Crystals that contain boron, calculated density, band gap and mean nearest-neighbour distance

For 8 crystals that contain boron, the density, band gap and mean nearest-neighbour distance were calculated with r2SCAN+D3(BJ) using VASP 6.6.1. The results are given below.

| crystal | structure | density (g/cm³) | band gap (eV) | mean nearest-neighbour distance (Å) |
|---|---|---|---|---|
| BTe | R-3m | 5.56 | 1.6 | 1.99 |
| AlB2P3 | P-3m1 | 2.45 | 0.0 | 2.01 |
| AlB3P4 | Pmm2 | 2.12 | 0.2 | 1.91 |
| B4SbN3 | P-6m2 | 3.35 | 0.0 | 1.72 |
| InB3N4 | Imm2 | 3.72 | 0.3 | 1.52 |
| ScB2N3 | R32 | 2.66 | 0.0 | 1.55 |
| B2PN | Pmc2_1 | 3.22 | 1.2 | 1.69 |
| Al3B5As8 | P3m1 | 4.55 | 0.0 | 2.12 |

Sorting by the mean nearest-neighbour distance does not bring the band gap into any recognizable order. At 2.12 Å, the mean nearest-neighbour distance of Al3B5As8 is the largest in the set. That of InB3N4, 1.52 Å, is the smallest.